This section reports the density, mean nearest-neighbour distance and density of states near the Fermi level of 11 crystals that contain carbon. The values were calculated with SIESTA, using optB88-vdW. Mean atomic masses were derived from the formulas and are not outputs of the calculations.

```
crystal             mean atomic mass (u)  density (g/cm³)  mean nearest-neighbour distance (Å)  DOS within 0.2 eV of the Fermi level (states/eV per atom)
V4CN3 (P3m1)                       32.23            4.859                                1.895                                                      0.770
LuGa2Ni2C (I4/mmm)                 73.97            8.186                                2.207                                                      0.458
PtSiSnC (P3m1)                     88.47            8.687                                2.162                                                      0.334
HfC (P3m1)                         95.25           10.932                                2.058                                                      0.339
LuNi2P2C (I4/mmm)                  61.05            7.534                                2.047                                                      0.514
Zr3NbC4 (Cmmm)                     51.83            6.816                                2.309                                                      0.250
TaC (WC type)                      96.48           13.763                                2.277                                                      0.831
ZrHfC2 (P4/mmm)                    73.43            9.478                                2.342                                                      0.140
YCI (C2/m)                         75.94            5.104                                2.268                                                      0.306
Zr2Hf2PC3 (R-3m)                   75.80            8.869                                2.355                                                      0.164
TiC (rock salt)                    29.94            4.850                                2.172                                                      0.148
```

A broad positive relation between mean atomic mass and density is observed: a higher mean atomic mass mostly goes with a higher density. This does not hold for YCI compared with ZrHfC2. With a higher mean atomic mass, 75.94 u versus 73.43 u, YCI nonetheless has a lower density, 5.104 g/cm³ versus 9.478 g/cm³. Because the atoms of YCI occupy more room (24.7 Å³ per atom against 12.9 Å³ for ZrHfC2), YCI is the less dense crystal, its heavier atoms notwithstanding.